### Point defects in crystals that contain palladium: distance to the site's neighbours, density of states near the Fermi level and change in volume per atom

These are calculated values, not measured ones: distance to the site's neighbours, density of states near the Fermi level and change in volume per atom for 14 point defects in crystals that contain palladium, computed with PBEsol using the unnamed plane-wave code.

\begin{tabular}{lrrrrr}
\hline
crystal & crystal structure & defect & mean distance to neighbours (Å) & DOS within 0.4 eV of the Fermi level (states/eV per atom) & change in volume (\%) \\
\hline
CuAg2Pd3Sn2 & Pmm2 & 25\% As & 2.8064 & 0.409 & -1.251 \\
Ni5Pd3 & Pm & 8.33\% Co & 2.5915 & 1.581 & -1.159 \\
InPd & CsCl type & Ag-doped, cell of 32 atoms & 2.8698 & 0.337 & -0.705 \\
ThPd2Si2 & I4/mmm & Li-doped, cell of 25 atoms & 2.4898 & 0.452 & -0.199 \\
Pd9Sn2Bi & P4/mmm & 12.5\% Cd & 2.8247 & 0.315 & -0.160 \\
CaPd5 & P6/mmm & Sr-doped, +1.6\% biaxial strain in the (0001) plane, cell of 36 atoms & 3.3437 & 0.839 & 0.123 \\
CoNiPd2 & Pmm2 & 12.5\% Fe & 2.6012 & 1.161 & 0.239 \\
TiPd3 & P6\_3/mmc & Nb-doped, cell of 48 atoms & 2.7421 & 0.535 & 0.337 \\
Au2PdSn3 & P-3m1 & 16.7\% Zn & 2.7759 & 0.377 & 0.753 \\
Pd2Si & P-62m & Au-doped, cell of 27 atoms & 2.5062 & 0.179 & 0.774 \\
In3Pd2 & P-3m1 & 5.56\% Pb & 2.7934 & 0.294 & 1.004 \\
V3Pd & Pm-3n & 8.33\% Mo & 2.7784 & 1.314 & 1.167 \\
NiPd2RuGe2 & P-4m2 & Cd-doped, cell of 24 atoms & 2.9490 & 0.601 & 2.074 \\
Co3PdSi4 & R3 & Al-doped, cell of 32 atoms & 2.6237 & 0.385 & 2.316 \\
\hline
\end{tabular}

There is no clear trend between the density of states near the Fermi level and the distance to the site's neighbours here. The 3 crystals that contain silicon have a mean distance to the site's neighbours of 2.5399 Å, against 2.8251 Å for the rest.